**Calculated values of work function and density of states near the Fermi level for films with (001) faces that contain silicon**

The work function and density of states near the Fermi level shown in the table for 16 films with (001) faces that contain silicon are not measured but computed, using r2SCAN as implemented in VASP 6.6.1. Before these calculations, the crystal structures had been relaxed with a different method, namely PBEsol.

\begin{tabular}{lrrrr}
\hline
crystal & crystal structure & film & work function (eV) & DOS within 0.2 eV of the Fermi level (states/eV per atom) \\
\hline
IrSi(001) & Pnma & 6.3 Å & 5.03 & 0.44 \\
PtSi(001) & Pnma & 11.8 Å & 4.82 & 0.25 \\
NiPdSi2(001) & P2\_1 & 13.9 Å & 4.73 & 0.37 \\
PdSi(001) & P2\_13 & 4.8 Å & 4.72 & 0.25 \\
WMoSi4(001) & I4\_1/amd & 11.7 Å & 4.59 & 0.28 \\
NiSi(001) & Pnma & 13.8 Å & 4.48 & 0.38 \\
HfSi2(001) & Cmcm & 3.6 Å & 4.35 & 0.58 \\
NbWSi4(001) & I4\_1/amd & 16.0 Å & 4.34 & 0.31 \\
Ta3Si2Ge4(001) & C2 & 13.4 Å & 4.33 & 0.60 \\
Zr2Hf3Si10(001) & – & 9 Å, Zr at the surface & 4.32 & 0.33 \\
Ta2NbSi6(001) & C222 & 6.6 Å & 4.18 & 0.76 \\
TiSi(001) & Pnma & 9.9 Å & 4.13 & 0.77 \\
HfSi(001) & Pnma & 7.8 Å & 4.08 & 0.70 \\
Ta2WSi6(001) & C222 & 6.5 Å & 4.03 & 0.72 \\
HfTiSi(001) & Cmcm & 10.7 Å & 3.88 & 1.11 \\
Ti2WSi6(001) & C222 & 6.5 Å & 3.72 & 0.80 \\
\hline
\end{tabular}

As a tendency, the crystals whose work function is larger show a lower density of states near the Fermi level, even if a few do not fit. Compare IrSi(001) with WMoSi4(001): IrSi(001) has the larger work function, 5.03 eV against 4.59 eV, while its density of states near the Fermi level of 0.44 states/eV per atom is higher than the 0.28 states/eV per atom of WMoSi4(001). If we separate out the 3 crystals that contain titanium, their mean density of states near the Fermi level is 0.89 states/eV per atom, while the others average 0.46 states/eV per atom.